## Band gaps: results for crystals that contain lanthanum

The table below lists band gaps for 14 crystals that contain lanthanum, calculated with PBE in FLEUR MaX-R8.1. Unlike the other columns, mean atomic mass follows from the formula alone.

| crystal | structure | mean atomic mass (u) | band gap (eV) |
|---|---|---|---|
| La2TeS2 | P-3m1 | 93.9 | 1.869 |
| La2HfPbO6 | R-3 | 76.0 | 2.550 |
| LaSbTe | P4/nmm | 129.4 | 0.000 |
| LaFeNO | P4/nmm | 56.2 | 0.000 |
| LaYAl2O6 | R32 | 37.8 | 4.540 |
| LaNi3Pb2 | P6/mmm | 121.6 | 0.000 |
| La2O3 | P6/mmm | 65.2 | 1.606 |
| LaMn2Ge2 | I4/mmm | 78.8 | 0.000 |
| La3YO6 | R-3 | 60.2 | 3.855 |
| LaZnPO | P4/nmm | 62.8 | 0.638 |
| SrLaZnSbO6 | F-43m | 51.0 | 2.081 |
| LaAlO3 | P3m1 | 42.8 | 2.041 |
| LaPd2Ge2 | I4/mmm | 99.4 | 0.000 |
| LaSe | rock salt | 108.9 | 0.000 |

Averaged over the 8 crystals that contain oxygen, band gap is 2.164 eV. Over the other crystals it is 0.311 eV. The table shows a tendency for mean atomic mass to be lower where band gap is larger. Compare La2TeS2 and LaFeNO: La2TeS2 has the larger band gap (1.869 eV, 0.000 eV), yet its mean atomic mass of 93.9 u is higher than that of LaFeNO, 56.2 u.